### Comparing crystals of space group Cmmm by shear modulus, longitudinal speed of sound and Poisson's ratio

Using UPET and PET-OMat-S, we calculated the shear modulus, longitudinal speed of sound and Poisson's ratio for 18 crystals of space group Cmmm, and the table shows the results. The average atomic mass comes from the chemical formula rather than from the calculations.

| crystal | mean atomic mass (u) | shear modulus (GPa) | longitudinal speed of sound (km/s) | Poisson's ratio |
|---|---|---|---|---|
| In4SbAs2P | 95.23 | 19 | 3.56 | 0.3449 |
| SnPb3Se4 | 132.02 | 23 | 3.16 | 0.2796 |
| Cd2Co2N | 71.34 | 25 | 3.90 | 0.3824 |
| CaSnS2 | 55.73 | 31 | 5.01 | 0.2645 |
| VSnS4 | 49.65 | 34 | 5.58 | 0.3099 |
| HfMnGa2 | 93.22 | 38 | 3.91 | 0.3194 |
| NiIr2RuSi8 | 64.07 | 44 | 5.62 | 0.3778 |
| RuSiS4 | 42.90 | 50 | 6.45 | 0.2921 |
| V3Mn | 51.94 | 55 | 6.23 | 0.3695 |
| CoNiCu2 | 61.18 | 62 | 5.29 | 0.3360 |
| TaRuO4 | 57.67 | 74 | 6.14 | 0.3452 |
| MgTa2O6 | 53.58 | 88 | 6.25 | 0.2853 |
| TaNb3O8 | 48.97 | 96 | 7.40 | 0.3203 |
| Ta3ZnGa | 135.59 | 96 | 4.75 | 0.2685 |
| ZrGeO4 | 37.98 | 97 | 7.70 | 0.2872 |
| MoSe2O9 | 33.16 | 101 | 7.89 | 0.1724 |
| Zr3VN4 | 47.58 | 126 | 7.63 | 0.2715 |
| Zr3HfN4 | 63.52 | 131 | 6.87 | 0.2687 |

No crystal in the table exceeds the longitudinal speed of sound of MoSe2O9, at 7.89 km/s, and none falls below that of SnPb3Se4, at 3.16 km/s. The longitudinal speed of sound generally moves against the mean atomic mass. Crystals with a higher mean atomic mass mostly show a lower longitudinal speed of sound, even if not all of them do. Not every crystal fits. Zr3HfN4 has a mean atomic mass of 63.52 u and VSnS4 one of 49.65 u, so the mean atomic mass of Zr3HfN4 is higher. Yet the longitudinal speed of sound of Zr3HfN4 is higher: 6.87 km/s against 5.58 km/s. Likewise, NiIr2RuSi8 has a higher mean atomic mass than CaSnS2 (64.07 u and 55.73 u respectively), yet its longitudinal speed of sound is higher: 5.62 km/s, compared with 5.01 km/s for CaSnS2. On average, the longitudinal speed of sound is 7.40 km/s for the 3 crystals that contain zirconium and 5.41 km/s for the others.